### Formation energy, volume per atom and density for crystals that contain zirconium

The table gives formation energy, volume per atom and density for 11 crystals that contain zirconium, calculated with LDA in Quantum ESPRESSO. Mean atomic mass is not a calculated result. It follows from the formula.

\begin{tabular}{lrrrrr}
\hline
crystal & structure & formation energy (eV/atom) & volume per atom (Å³) & mean atomic mass (u) & density (g/cm³) \\
\hline
Zr5Hf3N8 & P3m1 & -2.151 & 11.4 & 69 & 10.04 \\
ZrReB4 & P-6m2 & -0.401 & 9.6 & 53 & 9.24 \\
Zr4ZnPt & C2/m & -0.464 & 19.0 & 104 & 9.11 \\
Zr2Mo3N5 & R-3m & -1.184 & 10.4 & 54 & 8.65 \\
CaZrCo5Ni5 & Cmm2 & -0.064 & 12.3 & 60 & 8.10 \\
ZrTiN2 & P3m1 & -2.142 & 10.3 & 42 & 6.71 \\
Zr5Si2C3 & R-3m & -0.887 & 14.9 & 55 & 6.09 \\
ZrSi2 & Fddd & -0.656 & 15.9 & 49 & 5.13 \\
ZrSiO4 & Cmmm & -3.261 & 10.1 & 31 & 5.04 \\
ZrS & wurtzite & -1.295 & 20.4 & 62 & 5.01 \\
Sr2ZrHfS5O & Cm & -2.211 & 20.7 & 62 & 4.99 \\
\hline
\end{tabular}

A larger volume per atom tends to go with a higher mean atomic mass, though not in every case. ZrSi2 and Zr5Hf3N8 are an exception. The volume per atom of ZrSi2, 15.9 Å³, exceeds that of Zr5Hf3N8, 11.4 Å³, yet the mean atomic mass of ZrSi2 is lower: 49 u against 69 u. Among the crystals, the 3 that contain nitrogen average 10.7 Å³ in volume per atom. The others average 15.4 Å³. The volume per atom ranges from 9.6 Å³ for ZrReB4 to 20.7 Å³ for Sr2ZrHfS5O.